We calculated the density, mean nearest-neighbour distance and minimum direct gap for 7 crystals of space group I4_1/amd with vdW-DF-cx in SIESTA, and the results are listed below. The mean atomic mass is worked out from the formula, not from the calculations.

| crystal | density (g/cm³) | mean nearest-neighbour distance (Å) | mean atomic mass (u) | minimum direct gap (eV) |
|---|---|---|---|---|
| NaBiS2 | 5.19 | 2.84 | 74.0 | 0.916 |
| SnO2 | 5.85 | 2.09 | 50.2 | 1.383 |
| TiO2 | 3.88 | 1.94 | 26.6 | 2.431 |
| ZrO2 | 4.76 | 2.07 | 41.1 | 4.057 |
| HfO2 | 8.33 | 2.06 | 70.2 | 4.626 |
| HfSiO4 | 6.92 | 1.72 | 45.1 | 5.655 |
| SiO2 | 3.79 | 1.77 | 20.0 | 6.417 |

There is a tendency here: a larger mean nearest-neighbour distance usually goes along with a smaller minimum direct gap. ZrO2 and TiO2 go against this. With 2.07 Å, ZrO2 has the larger mean nearest-neighbour distance (for TiO2 it is 1.94 Å), but the minimum direct gap of ZrO2, 4.057 eV, is larger than that of TiO2, 2.431 eV. In the series TiO2 2.431 eV, ZrO2 4.057 eV, HfO2 4.626 eV, one element moves down its group step by step, and the minimum direct gap increases with each step.